Calculated minimum optical phonon frequency, band gap and maximum zone-centre phonon frequency without LO shift of crystals of space group P-3m1

For 7 crystals of space group P-3m1, the minimum optical phonon frequency, band gap and maximum zone-centre phonon frequency without LO shift were computed with r2SCAN+D3(BJ) using GPAW, and the results are given in the table. Unlike the other columns, the mean atomic mass is derived from the formula rather than from the calculations.

<table>
<tr><th>crystal</th><th>mean atomic mass (u)</th><th>min. optical phonon at Γ (cm⁻¹)</th><th>band gap (eV)</th><th>max. phonon at Γ, no LO shift (cm⁻¹)</th></tr>
<tr><td>K2BaS2</td><td>55.9</td><td>86.61</td><td>3.224</td><td>210</td></tr>
<tr><td>Ga2SeS</td><td>62.6</td><td>20.54</td><td>1.748</td><td>354</td></tr>
<tr><td>ZrHf3S8</td><td>73.6</td><td>59.24</td><td>1.267</td><td>338</td></tr>
<tr><td>ZrPt3S8</td><td>77.7</td><td>−106.79</td><td>0.981</td><td>350</td></tr>
<tr><td>HfSnSe4</td><td>102.2</td><td>20.28</td><td>0.752</td><td>264</td></tr>
<tr><td>HfTiS4</td><td>59.1</td><td>32.24</td><td>0.543</td><td>367</td></tr>
<tr><td>ZrNb3S8</td><td>52.2</td><td>101.82</td><td>0.000</td><td>386</td></tr>
</table>

Among these crystals, K2BaS2 shows the largest band gap (3.224 eV), while ZrNb3S8 shows the smallest (0.000 eV). As a rule, though with some exceptions, the band gap is smaller for crystals whose maximum zone-centre phonon frequency without LO shift is higher. Compared with HfSnSe4, Ga2SeS has a higher maximum zone-centre phonon frequency without LO shift (354 cm⁻¹ versus 264 cm⁻¹) but a larger band gap (1.748 eV versus 0.752 eV), contrary to the general pattern.

By convention, imaginary phonon frequencies are listed in the table as negative numbers. A structure with such a frequency is not stable in this form.